# Table of work function, mean nearest-neighbour distance and surface energy: films that contain tungsten

The table below lists the work function, mean nearest-neighbour distance and surface energy of 16 films that contain tungsten, calculated at the PBE level with CP2K.

| crystal | crystal structure | film | work function (eV) | mean nearest-neighbour distance (Å) | surface energy (J/m²) |
|---|---|---|---|---|---|
| ReW2(001) | Fmmm | 6.6 Å | 5.00 | 2.66 | 3.4 |
| WMo(010) | Imma | 6.7 Å | 4.89 | 2.68 | 3.2 |
| TaW3(110) | Fm-3m | 4.5 Å | 4.65 | 2.63 | 3.1 |
| NiPtW(010) | Imm2 | 5.6 Å | 4.79 | 2.60 | 3.1 |
| TiW2(001) | Fmmm | 13.3 Å | 5.16 | 2.69 | 3.1 |
| TiRh2W(110) | P4/mmm | 9.8 Å | 4.24 | 2.63 | 2.6 |
| TaAgW3(010) | Cm | 6.8 Å | 4.87 | 2.68 | 2.5 |
| TaWSi4(010) | Cmmm | 4.0 Å | 4.60 | 2.54 | 2.3 |
| WSi2(0001) | P6_422 | 4.4 Å | 4.55 | 2.54 | 2.1 |
| WSiGe(001) | Cmcm | 9.2 Å | 4.56 | 2.56 | 1.9 |
| WN(11-20) | WC type | 7.1 Å | 4.55 | 2.13 | 1.8 |
| WO2(110) | P4_2/mnm | 10.5 Å | 4.98 | 1.95 | 1.7 |
| WGe2(110) | I4/mmm | 7.0 Å | 4.36 | 2.60 | 1.6 |
| WP2(010) | Cmc2_1 | 16.7 Å | 4.99 | 2.29 | 1.4 |
| TaWO4(100) | Cmmm | 7.0 Å | 4.74 | 1.96 | 1.3 |
| HfWO4(010) | Cmmm | 7.0 Å | 3.48 | 1.97 | 0.8 |

For surface energy, the extremes are ReW2(001) at 3.4 J/m² and HfWO4(010) at 0.8 J/m², the former being the highest and the latter the lowest in the table. On the whole, crystals with a higher surface energy also have a larger mean nearest-neighbour distance.

ReW2(001) and TiW2(001) are an exception: the surface energy of ReW2(001) is higher (3.4 J/m² against 3.1 J/m²), but its mean nearest-neighbour distance of 2.66 Å is smaller than that of TiW2(001) (2.69 Å). For the 3 entries that contain oxygen, the mean surface energy is 1.3 J/m². The remaining entries have a mean of 2.5 J/m².